**Calculated longitudinal speed of sound, lattice parameter a and Fermi velocity of crystals with the fcc structure**

In what follows, 9 crystals with the fcc structure are compared by their longitudinal speed of sound, lattice parameter a and Fermi velocity, all calculated with PBEsol in CP2K 2026.2.

```
crystal  longitudinal speed of sound (km/s)  a (Å)  mean Fermi velocity (×10⁵ m/s)
Au                                     3.37  4.078                          13.109
Hf                                     3.55  4.434                           4.698
Ag                                     3.97  4.080                          14.250
Pt                                     4.33  3.920                           4.400
Zr                                     4.48  4.493                           5.201
Re                                     5.54  3.880                           7.337
Ti                                     5.88  4.061                           3.568
Rh                                     6.60  3.791                           6.237
Ru                                     7.04  3.775                           6.993
```

Crystals with a higher longitudinal speed of sound mostly have a smaller lattice parameter a. An exception appears with Zr and Au. Although Zr has the higher longitudinal speed of sound (4.48 km/s against 3.37 km/s), its lattice parameter a of 4.493 Å is larger than the 4.078 Å of Au. Between Au and Ru lies the full spread in longitudinal speed of sound, from 3.37 km/s to 7.04 km/s.